Table of substitution energy, change in volume per atom and distance to the site's neighbours: point defects in crystals that contain gallium

Below are substitution energy, change in volume per atom and distance to the site's neighbours for 12 point defects in crystals that contain gallium. The values come from SevenNet-l3i5 calculations run in SevenNet.

```
crystal,crystal structure,defect,substitution energy (eV),change in volume (%),mean distance to neighbours (Å)
GaIn2P3,P3m1,"Mg-doped, cell of 24 atoms",-0.5,-0.8,2.51
YGaO3,P6_3cm,"Se-doped, cell of 30 atoms",4.0,5.0,2.31
GaInTe2,I4/mcm,"Cd-doped, cell of 32 atoms",0.4,-0.4,3.54
Sc2GaInO6,Cm,"N-doped, cell of 30 atoms",4.9,0.0,1.87
GaAlAs2,P3m1,"Ti-doped, cell of 36 atoms",-0.1,0.3,2.50
AlGaIn2As4,R3m,"Sn-doped, cell of 32 atoms",0.9,1.6,2.70
AlGa2Sb3,P3m1,"Be-doped, cell of 24 atoms",0.5,-3.3,2.49
GaIn3N4,P3m1,"S-doped, cell of 32 atoms",-0.3,3.2,2.46
Sc2AlGaO6,R3,"Zr-doped, cell of 40 atoms",1.3,0.6,2.14
AlGaInP3,P3m1,"Zn-doped, cell of 24 atoms",0.9,-0.2,2.42
Al3GaO6,R3,"Cl-doped, cell of 40 atoms",5.5,3.4,2.25
MgGa3Ni4,R-3m,"Al-doped, cell of 32 atoms",-0.6,-0.2,2.50
```

5.5 eV for Cl-doped Al3GaO6 is the highest substitution energy listed. The lowest is −0.6 eV, for Al-doped MgGa3Ni4. As a rule, where the substitution energy is higher, the distance to the site's neighbours is smaller. The tendency does not always hold. For Sn-doped AlGaIn2As4, the substitution energy is higher than for S-doped GaIn3N4 (0.9 eV against −0.3 eV), and still its distance to the site's neighbours is larger (2.70 Å against 2.46 Å).